### Results for films with (010) faces: electron affinity, ionisation energy and band gap

The table lists electron affinity, ionisation energy and band gap for 8 films with (010) faces, calculated with LDA in GPAW 26.7.0. The calculations start from structures that had previously been relaxed with PBEsol.

| crystal | crystal structure | film | electron affinity (eV) | ionisation energy (eV) | band gap (eV) |
|---|---|---|---|---|---|
| SrF2(010) | Pnma | 3.8 Å | 1.9 | 8.803 | 6.916 |
| Ge2N2O(010) | Cmc2_1 | 5.8 Å | 4.9 | 6.560 | 1.693 |
| In4Te3O3(010) | Cm | 4.2 Å | 4.2 | 5.673 | 1.490 |
| AlGa2As2P(010) | Imm2 | 5.9 Å | 5.2 | 5.516 | 0.303 |
| Ga2HgSe2(010) | C2/m | 7.5 Å | 4.1 | 4.796 | 0.689 |
| HfO2(010) | P2_12_12 | 10.3 Å | 2.1 | 4.569 | 2.478 |
| CsGaSe3(010) | P2_1/c | 12.8 Å | 2.8 | 4.525 | 1.751 |
| ScAlN2(010) | Pmmn | 8.7 Å | 3.3 | 4.296 | 1.015 |

Among these crystals, SrF2(010) has the largest band gap, 6.916 eV, and AlGa2As2P(010) has the smallest, 0.303 eV. On the whole, band gap and electron affinity move in opposite directions here: where the band gap is larger, the electron affinity is mostly smaller.

The tendency does not hold for Ge2N2O(010) and Ga2HgSe2(010). Although the band gap of Ge2N2O(010) is larger (1.693 eV compared with 0.689 eV), its electron affinity of 4.9 eV is larger than the 4.1 eV of Ga2HgSe2(010). The mean band gap is 0.914 eV for the 3 crystals that contain gallium and 2.718 eV for all other entries.